For 10 crystals of two elements, the Grüneisen parameter and elastic constant C13 listed here were obtained from calculations with PET-OMAD-S, carried out in UPET.

```
crystal  structure  Grüneisen parameter at 300 K  C13 (GPa)
Ta3B2       P4/mbm                           1.6      153.6
V2C      CdI2 type                           1.2      113.7
Hf2Cd       I4/mmm                           3.2       61.5
Si3Ge        P-4m2                           0.4       59.0
HfAl3       I4/mmm                           1.6       49.4
SiSn          P3m1                           0.5       32.5
BaHg     CsCl type                           1.6       16.0
Li3N      P6_3/mmc                           1.5       13.3
BaCd     CsCl type                           1.3       11.8
AlB2        P6/mmm                           2.0       -0.4
```

Of the crystals in the table, Ta3B2 has the highest elastic constant C13, at 153.6 GPa, and AlB2 the lowest, at -0.4 GPa. The elastic constant C13 and the Grüneisen parameter do not appear to be related in any systematic way here.